For 10 crystals that contain gallium, the mean nearest-neighbour distance and band gap were calculated with rMS-RPBEl, using VASP, and are summarised in the table. The column of mean atomic mass is derived from the chemical formula alone.

| crystal | structure | mean nearest-neighbour distance (Å) | band gap (eV) | mean atomic mass (u) |
|---|---|---|---|---|
| GaIrO4 | I4_1md | 1.95 | 0.000 | 54 |
| Ga3InBBi5 | R3m | 2.68 | 0.000 | 138 |
| Ga2BP3 | Imm2 | 2.12 | 1.095 | 41 |
| GaBN2 | P3m1 | 1.66 | 3.395 | 27 |
| GaAgO2 | R-3m | 2.04 | 0.621 | 52 |
| Ga2AsP | P-4m2 | 2.41 | 1.211 | 61 |
| Ga2BiAs | P-4m2 | 2.59 | 0.000 | 106 |
| GaN | zinc blende | 1.96 | 1.721 | 42 |
| AlGa4P4N | R3m | 2.24 | 0.461 | 44 |
| Ga3InBSb5 | R3m | 2.58 | 0.000 | 94 |

Crystals with a larger band gap tend to have a lower mean atomic mass, though not without exceptions. One departure from this is found for Ga2AsP compared with AlGa4P4N. The band gap is larger for Ga2AsP (1.211 eV against 0.461 eV), but the mean atomic mass is higher (61 u against 44 u). The 3 crystals that contain nitrogen have a mean band gap of 1.859 eV, the others one of 0.418 eV.